Calculated data: formation energy, minimum direct gap and volume per atom of 11 crystals that contain sulfur. Method: rev-vdW-DF2. Program: CP2K. The mean atomic mass is given for reference. It follows directly from the formula.

```
crystal   structure  formation energy (eV/atom)  minimum direct gap (eV)  mean atomic mass (u)  volume per atom (Å³)
Mo2SeS3      Pmn2_1                     −0.9417                     1.36                 61.18                  18.9
WMoTeS3        P3m1                     −0.7536                     0.92                 83.93                  19.9
SrSiS2F2     Pmn2_1                     −2.0514                     2.58                 36.30                  20.2
ZrHf3S8        P2/m                     −1.8084                     0.95                 73.60                  21.6
CdZnS2         P3m1                     −0.8050                     1.14                 60.48                  22.9
Rb2Pd3S4       Fddd                     −0.8133                     1.24                 68.72                  24.6
Al6Se5S          Cm                     −0.8135                     1.34                 49.07                  24.7
GeSnSeS      P2_1/m                     −0.4525                     1.04                 75.59                  25.2
Sn4Se7S        P3m1                     −0.3187                     0.45                 88.31                  26.4
Sn4Se7S          Pm                     −0.3182                     0.47                 88.31                  26.5
In4Se3S        P3m1                     −0.5321                     0.23                 91.03                  29.4
```

Minimum direct gap ranges from 0.23 eV for In4Se3S to 2.58 eV for SrSiS2F2. The mean atomic mass mostly runs against the minimum direct gap. A larger minimum direct gap tends to mean a lower mean atomic mass.

Compare Mo2SeS3 with CdZnS2. Mo2SeS3 has the larger minimum direct gap (1.36 eV against 1.14 eV), but its mean atomic mass is higher (61.18 u against 60.48 u). Mean minimum direct gap: 0.65 eV for the 3 crystals that contain tin, 1.22 eV for the rest.

Whether each crystal can be made is not shown by calculations like these. Some may exist only on paper.